This table covers 8 crystals of three elements. It gives their band gaps, calculated with mBJ. The program was VASP. The atomic positions and cells were relaxed with PBEsol before this step. The mass column needs no calculation. The formula fixes it.

<table>
<tr><th>crystal</th><th>structure</th><th>mean atomic mass (u)</th><th>band gap (eV)</th></tr>
<tr><td>ScAlO3</td><td>Pnma</td><td>23.99</td><td>5.777</td></tr>
<tr><td>AlGa3O6</td><td>R-3</td><td>33.21</td><td>5.352</td></tr>
<tr><td>MgZnS2</td><td>P3m1</td><td>38.45</td><td>4.076</td></tr>
<tr><td>YNbO4</td><td>I-4m2</td><td>40.97</td><td>2.674</td></tr>
<tr><td>AlGa2P3</td><td>P6_3mc</td><td>43.23</td><td>2.293</td></tr>
<tr><td>ZnCdO2</td><td>R-3m</td><td>52.45</td><td>1.810</td></tr>
<tr><td>KLiSe2</td><td>P6_3/mmc</td><td>51.00</td><td>1.581</td></tr>
<tr><td>Pb2TeS</td><td>R-3m</td><td>143.51</td><td>0.985</td></tr>
</table>

The band gap ranges from 0.985 eV for Pb2TeS to 5.777 eV for ScAlO3. The mean atomic mass and the band gap tend to move in opposite directions. A higher mean atomic mass usually comes with a smaller band gap. An exception: ZnCdO2 has a higher mean atomic mass than KLiSe2 (52.45 u against 51.00 u). Its band gap is larger all the same (1.810 eV against 1.581 eV).